**Computed density, mean nearest-neighbour distance and minimum direct gap for crystals that contain bromine**

This report covers 8 crystals that contain bromine. Their density, mean nearest-neighbour distance and minimum direct gap were obtained from r2SCAN+D3(BJ) calculations carried out in VASP 6.6.1 and are given in the following table. Unlike the other columns, the mean atomic mass was not calculated but derived from the formula.

| crystal | structure | mean atomic mass (u) | density (g/cm³) | mean nearest-neighbour distance (Å) | minimum direct gap (eV) |
|---|---|---|---|---|---|
| CsBr | rock salt | 106.41 | 3.695 | 3.630 | 4.95 |
| CsBr | P6_3/mmc | 106.41 | 2.969 | 3.561 | 4.68 |
| Cs3BiSbBr9 | P3m1 | 103.47 | 4.552 | 3.018 | 2.46 |
| SrSnBr4 | P4/nmm | 87.66 | 4.642 | 2.941 | 3.18 |
| Ag2IBr | P6_3mc | 105.64 | 5.942 | 2.778 | 1.51 |
| SbBr3 | R-3 | 90.37 | 4.218 | 2.621 | 2.90 |
| LiBr | wurtzite | 43.42 | 2.965 | 2.508 | 5.72 |
| ZrHf2TiBr4N4 | Fmm2 | 72.64 | 5.912 | 2.267 | 1.76 |

Where the density is higher, the minimum direct gap is usually smaller. This does not hold for CsBr (rock salt) and CsBr (P6_3/mmc). The density is 3.695 g/cm³ for CsBr (rock salt) and 2.969 g/cm³ for CsBr (P6_3/mmc), while the minimum direct gap is 4.95 eV and 4.68 eV, so the minimum direct gap of CsBr (rock salt) is larger. At the upper end of the range, LiBr reaches a minimum direct gap of 5.72 eV. At the lower end stands Ag2IBr, with 1.51 eV.